The table below lists the band gaps of 9 crystals that contain sulfur, which I calculated with PBE in FLEUR MaX-R8.1. The mean atomic mass needs no calculation beyond the formula itself.

```
crystal           mean atomic mass (u)  band gap (eV)
EuPbS2 (R-3m)                      106          0.000
Bi2SO2 (I4/mmm)                     96          0.831
Pb4TeS3 (Pm-3m)                    132          0.236
Mn2TeS (R-3m)                       67          0.000
InTlSeS (P4/mmm)                   108          0.000
Pb2SeS (Pmmn)                      131          0.438
Cd4SeS3 (Amm2)                      78          0.785
Al2SeS (Pmn2_1)                     41          1.740
GeSnS2 (R-3m)                       64          0.000
```

The band gap and the mean atomic mass do not appear to be related in any clear way here. I split the table: the 4 crystals that contain selenium average 0.741 eV in band gap, the remaining ones 0.213 eV. I expect the band gaps here to be on the small side, as PBE usually gives smaller gaps than measurements do.